For 12 films that contain germanium, the electron affinity, ionisation energy and band gap given below were calculated with PBE+D3 using VASP 6.6.1. The geometries used here come from an earlier relaxation with PBEsol.

| crystal | crystal structure | film | electron affinity (eV) | ionisation energy (eV) | band gap (eV) |
|---|---|---|---|---|---|
| GeSnO4(100) | Cmmm | 6.5 Å | 6.951 | 8.1 | 1.195 |
| MgGeN2(100) | Pna2_1 | 13.8 Å | 3.376 | 4.8 | 1.450 |
| SiGe7(110) | C2/m | 13.0 Å, H-capped | 3.862 | 4.4 | 0.553 |
| GeSn(11-20) | P3m1 | 8.6 Å, H-capped | 3.917 | 4.5 | 0.547 |
| SnGeSiC(11-20) | R3m | 7.5 Å | 4.328 | 4.5 | 0.155 |
| ZnGeN2(11-20) | R3m | 9.5 Å | 5.012 | 5.3 | 0.301 |
| Si2GeC(100) | Pmn2_1 | 9.9 Å | 4.482 | 4.9 | 0.370 |
| Ge3N4(0001) | P6_3/m | 7.7 Å | 5.165 | 6.0 | 0.793 |
| SiGeO4(110) | I4_1md | 8.6 Å | 5.518 | 8.5 | 2.956 |
| GeO2(100) | rutile | 4.4 Å | 5.920 | 8.6 | 2.659 |
| Si2GeN4(010) | P2_1/m | 5.9 Å | 4.575 | 6.2 | 1.617 |
| SiGe2Sn(110) | I-42d | 10.3 Å, H-capped | 3.570 | 4.5 | 0.911 |

The electron affinity ranges from 3.376 eV for MgGeN2(100) to 6.951 eV for GeSnO4(100). In most pairs of crystals, the one whose ionisation energy is higher also has the larger electron affinity. Take MgGeN2(100) and SiGe7(110). The ionisation energy of MgGeN2(100) is higher, 4.8 eV against 4.4 eV, but its electron affinity, 3.376 eV, is smaller than that of SiGe7(110), 3.862 eV.